### Crystals that contain indium compared by density of states near the Fermi level, degree of spin polarisation near the Fermi level and Fermi velocity

Below are 6 crystals that contain indium. For each, density of states near the Fermi level, degree of spin polarisation near the Fermi level and Fermi velocity were computed with PBE in VASP 6.6.1.

```
crystal   structure  DOS within 0.2 eV of the Fermi level (states/eV per atom)  degree of spin polarisation (%)  mean Fermi velocity (×10⁵ m/s)
Ba2NdIn     Heusler                                                       5.10                             82.7                           0.686
InCoCu         P3m1                                                       0.99                             55.9                           2.731
InCo2Sb       P-6m2                                                       0.81                             33.9                           4.081
In2CoNi      P4/mmm                                                       0.56                             20.7                           4.477
MnInNi2     Heusler                                                       0.69                             34.5                           4.663
AlInCoCu       P4mm                                                       0.33                              0.7                           6.220
```

Where the degree of spin polarisation near the Fermi level is higher, the density of states near the Fermi level is mostly higher too. MnInNi2 breaks the tendency. With 34.5 %, its degree of spin polarisation near the Fermi level is higher than the 33.9 % of InCo2Sb. Its density of states near the Fermi level of 0.69 states/eV per atom is lower than the 0.81 states/eV per atom of InCo2Sb. At the top for density of states near the Fermi level stands Ba2NdIn, with 5.10 states/eV per atom. At the bottom stands AlInCoCu, with 0.33 states/eV per atom.